## Calculated volume per atom and longitudinal speed of sound of crystals of four elements

We report calculated volume per atom and longitudinal speed of sound for 10 crystals of four elements. Calculations used PBE in GPAW 26.7.0.

| crystal | volume per atom (Å³) | longitudinal speed of sound (km/s) |
|---|---|---|
| MgZnGeO4 (Imma) | 10.623 | 7.33 |
| LuScP2O8 (I-4m2) | 11.390 | 6.90 |
| LuYP2O8 (I-4m2) | 12.085 | 6.52 |
| CaMoGeO6 (P312) | 12.755 | 6.06 |
| CaTi2PbO6 (Pmm2) | 13.598 | 4.82 |
| Ba2TiSnO6 (Fm-3m) | 13.792 | 6.55 |
| BaCaSn2O6 (Fm-3m) | 13.961 | 6.56 |
| Sr2TiPbO6 (P4mm) | 14.389 | 4.89 |
| Mg6SiGeSn (Imm2) | 23.187 | 5.85 |
| Cs2GePbI6 (P4/m) | 47.133 | 2.37 |

- A higher longitudinal speed of sound is mostly accompanied by a smaller volume per atom.
- For BaCaSn2O6 and CaMoGeO6 the trend does not hold: BaCaSn2O6 has the higher longitudinal speed of sound (6.56 km/s, 6.06 km/s for CaMoGeO6), and its volume per atom of 13.961 Å³ is larger than the 12.755 Å³ of CaMoGeO6.
- Among the listed crystals, longitudinal speed of sound is highest for MgZnGeO4 (7.33 km/s) and lowest for Cs2GePbI6 (2.37 km/s).
- Averaged over the 3 crystals that contain lead, the longitudinal speed of sound is 4.03 km/s. The other crystals average 6.54 km/s.